### A table of elastic constant C33, density and elastic constant C12 for crystals that contain silicon

Here are the elastic constant C33, density and elastic constant C12 I calculated for 15 crystals that contain silicon, using PET-MAD-S 1.6 as implemented in UPET 0.3.1.

```
crystal,C33 (GPa),density (g/cm³),C12 (GPa)
Zr3Si3N8 (R-3m),477.6,5.0,170.4
Cd2SiGeO6 (R3),260.5,6.5,156.3
Zr2SiN4 (I-42d),327.8,5.0,155.0
NbWSiC (P3m1),449.2,10.0,143.9
ZrSi3GeSnN8 (R3m),465.2,5.5,143.3
Si3GeSn2N8 (R3m),547.6,5.9,132.1
SiSnC2 (P6_3mc),422.4,5.4,105.3
NbSi2C3 (P3m1),425.3,4.4,86.7
Si5GeC4 (R3m),102.5,3.4,86.6
ZnSiSbP (R3m),113.8,4.4,65.9
SiSnP2 (I-42d),49.9,4.0,55.7
SiGe (wurtzite),180.1,3.9,53.0
Be2SiSnAs4 (I-4),117.7,4.7,45.8
SiSn (R-3m),109.2,4.5,39.6
SiGe9 (R3m),125.7,5.0,39.3
```

No crystal in the table has a density above that of NbWSiC, which is 10.0 g/cm³, or below that of Si5GeC4, which is 3.4 g/cm³. The elastic constant C33 follows the density fairly well, in the sense that crystals whose density is higher mostly have a higher elastic constant C33 too. Cd2SiGeO6 and Zr3Si3N8 go against the trend. With a density of 6.5 g/cm³, Cd2SiGeO6 lies above Zr3Si3N8 at 5.0 g/cm³, while its elastic constant C33 is lower, at 260.5 GPa against 477.6 GPa.